# A table of lattice parameter b, volume per atom and lattice parameter c for crystals of space group P2/m that contain phosphorus

The table lists the lattice parameter b, volume per atom and lattice parameter c of 11 crystals of space group P2/m that contain phosphorus. All values were calculated with r2SCAN in VASP.

```
crystal        b (Å)  volume per atom (Å³)   c (Å)
HfPtP2Cl2     3.9363                 20.75  6.1165
ZrPtP2Cl2     3.9058                 20.81  6.1536
TiPtP2Cl2     3.7724                 19.85  6.1826
Ti4Sb2AsP     3.6845                 18.88  6.7148
Lu4Sb2AsP     4.1096                 24.92  7.2196
Y4Sb2AsP      4.2063                 26.71  7.3818
BaCaMg4P4     4.2958                 23.40  7.4555
Sn2Pb2P2BrCl  4.1942                 27.77  7.7691
SnPbPBr       4.2098                 28.51  7.8600
Y2Sc2AlInP6   3.8665                 20.26  9.4003
Ga3SbP2       3.7418                 19.13  9.4402
```

Crystals with a larger volume per atom tend to have a larger lattice parameter b. Compare Sn2Pb2P2BrCl with BaCaMg4P4. The volume per atom of Sn2Pb2P2BrCl is larger, at 27.77 Å³ against 23.40 Å³. But its lattice parameter b is smaller, at 4.1942 Å against 4.2958 Å. In the series TiPtP2Cl2 3.7724 Å, ZrPtP2Cl2 3.9058 Å, HfPtP2Cl2 3.9363 Å, one element moves down its group. The lattice parameter b rises at each step.